The values below are distance to the site's neighbours and change in volume per atom of 8 point defects in crystals that contain carbon, computed with PBEsol as implemented in VASP.

| crystal | crystal structure | defect | mean distance to neighbours (Å) | change in volume (%) |
|---|---|---|---|---|
| Mo2C | Pbcn | B-doped, cell of 24 atoms | 2.13 | 0.58 |
| Si2GeC | Pmn2_1 | 6.25% In | 2.24 | 2.91 |
| Na2PdC2 | P-3m1 | Au-doped, cell of 30 atoms | 1.97 | 0.26 |
| Zr2Ta3C5 | C2/m | 16.7% Pb | 2.40 | 4.09 |
| ZrTiCN | R3m | 25% Sn | 2.25 | 3.68 |
| TiSi5C6 | P3m1 | 6.67% P | 1.83 | -0.37 |
| SiC | P6_3mc | Al-doped, +1% biaxial strain in the (0001) plane, cell of 32 atoms | 1.99 | 0.59 |
| WSiC2 | R3m | In-doped, cell of 28 atoms | 2.19 | 3.07 |

As a tendency, the change in volume per atom grows with the distance to the site's neighbours across these crystals. Against this tendency, B-doped Mo2C combines a larger distance to the site's neighbours than Al-doped SiC (2.13 Å against 1.99 Å) with a change in volume per atom that is smaller (0.58 % against 0.59 %). The largest change in volume per atom in the table belongs to Zr2Ta3C5 with 16.7% Pb (4.09 %), the smallest to TiSi5C6 with 6.67% P (-0.37 %).